**Computed surface energy and mean nearest-neighbour distance for films that contain phosphorus**

For each of 7 films that contain phosphorus, the table shows the surface energy and mean nearest-neighbour distance. These are calculated values (SevenNet-0, SevenNet).

```
crystal         crystal structure    film  surface energy (J/m²)  mean nearest-neighbour distance (Å)
AlGaAsP(010)                   Cm  11.8 Å                    0.7                                 2.38
Ga2AsP(11-20)                P3m1   7.8 Å                    0.6                                 2.38
GaP(110)              zinc blende  17.5 Å                    0.7                                 2.36
MoP(11-20)                WC type   9.6 Å                    1.5                                 2.42
HfCu2P2(0001)               P-3m1  18.3 Å                    0.5                                 2.36
LiFeP(100)                 P4/nmm   7.3 Å                    1.2                                 2.31
Al4SbAs2P(010)                 Cm   4.1 Å                    0.5                                 2.41
```

Knowing the surface energy of a crystal in this table says little about its mean nearest-neighbour distance.